This table gives calculated lattice parameter c and shear modulus of 10 crystals of space group C222 that contain selenium. The calculations were done with Stillinger-Weber in LAMMPS.

<table>
<tr><th>crystal</th><th>c (Å)</th><th>shear modulus (GPa)</th></tr>
<tr><td>ZnCd3HgTe4Se</td><td>6.3084</td><td>20</td></tr>
<tr><td>Hg6Te4SeS</td><td>6.2848</td><td>16</td></tr>
<tr><td>CdHg2Se3</td><td>6.0751</td><td>23</td></tr>
<tr><td>Hg5TeSe2S2</td><td>6.0561</td><td>19</td></tr>
<tr><td>Zn3Te2Se</td><td>5.9775</td><td>28</td></tr>
<tr><td>Cd6TeSeS4</td><td>5.9633</td><td>34</td></tr>
<tr><td>ZnCdHgSe3</td><td>5.9277</td><td>25</td></tr>
<tr><td>Zn6Te4SeS</td><td>5.8996</td><td>28</td></tr>
<tr><td>Zn5Te2SeS2</td><td>5.7616</td><td>31</td></tr>
<tr><td>Zn5TeSeS3</td><td>5.6415</td><td>28</td></tr>
</table>

No crystal in the table exceeds the shear modulus of Cd6TeSeS4, 34 GPa, and none falls below that of Hg6Te4SeS, 16 GPa. Most crystals with a larger lattice parameter c have a lower shear modulus, with some exceptions. The trend does not always hold. Cd6TeSeS4 has a larger lattice parameter c than Zn5TeSeS3 (5.9633 Å against 5.6415 Å), yet its shear modulus is higher: 34 GPa compared with 28 GPa. Crystals that contain mercury, 5 in number, average 21 GPa in shear modulus, compared with 30 GPa for the rest.

Some of these crystals exist only on paper. Calculations like these cannot tell whether each of them can be made.